### Results for crystals that contain lithium: Young's modulus and density

This table holds the calculated Young's modulus and density of 9 crystals that contain lithium. The calculations were done in Quantum ESPRESSO at the PBEsol level.

```
crystal	structure	Young's modulus (GPa)	density (g/cm³)
Li4NCl	R-3m	76.11	1.73
Rb3LiI4	Pm-3m	15.12	3.61
LiAlSn	half-Heusler	80.42	3.90
Li5BrCl4	Immm	54.94	2.51
LiAl	Fd-3m	86.46	1.79
RbLi3I4	Pm-3m	22.53	3.78
NaLiCl2	P4/mmm	45.33	2.15
Li2MgTl	Heusler	49.04	5.45
NaLi2Co3O6	C2/m	227.39	5.07
```

Knowing the density of a crystal here does not tell you much about its Young's modulus. The highest Young's modulus in the table belongs to NaLi2Co3O6, with 227.39 GPa, and the lowest to Rb3LiI4, with 15.12 GPa.